Here are 10 crystals of three elements with their formation energy and net spin moment per atom, calculated with PBEsol using GPAW 26.7.0. As for the mean atomic mass, that is taken from the formula rather than calculated.

| crystal | formation energy (eV/atom) | net moment per atom (μB) | mean atomic mass (u) |
|---|---|---|---|
| Ta4CoNi (P4/mmm) | 0.3101 | 0.18 | 140 |
| FeNi6Pd (P4/mmm) | -0.0245 | 0.84 | 64 |
| Fe2Ni9Pt (P4/mmm) | -0.0707 | 0.93 | 70 |
| Fe3Co2Pt7 (P-4m2) | -0.1634 | 1.25 | 138 |
| MnNiAs (Pmm2) | -0.1951 | 0.71 | 63 |
| MnFeB (Ima2) | -0.3836 | 0.42 | 41 |
| LaMnAs (P4/nmm) | -0.6892 | 0.33 | 90 |
| SrMnP2 (P4/nmm) | -0.7123 | 0.00 | 51 |
| MnRuO4 (Pmmm) | -1.3749 | 0.01 | 37 |
| MnInF4 (P-43m) | -1.9444 | 0.00 | 41 |

On the whole, the formation energy rises with the mean atomic mass in this table. Fe3Co2Pt7 and FeNi6Pd go the other way. The mean atomic mass is 138 u for Fe3Co2Pt7 and 64 u for FeNi6Pd, so higher for Fe3Co2Pt7, but the formation energy of Fe3Co2Pt7 is lower, -0.1634 eV/atom against -0.0245 eV/atom. The highest formation energy belongs to Ta4CoNi (0.3101 eV/atom), while MnInF4 has the lowest (-1.9444 eV/atom). Taking the 6 crystals that contain manganese, the mean formation energy is -0.8832 eV/atom, against 0.0129 eV/atom for the rest.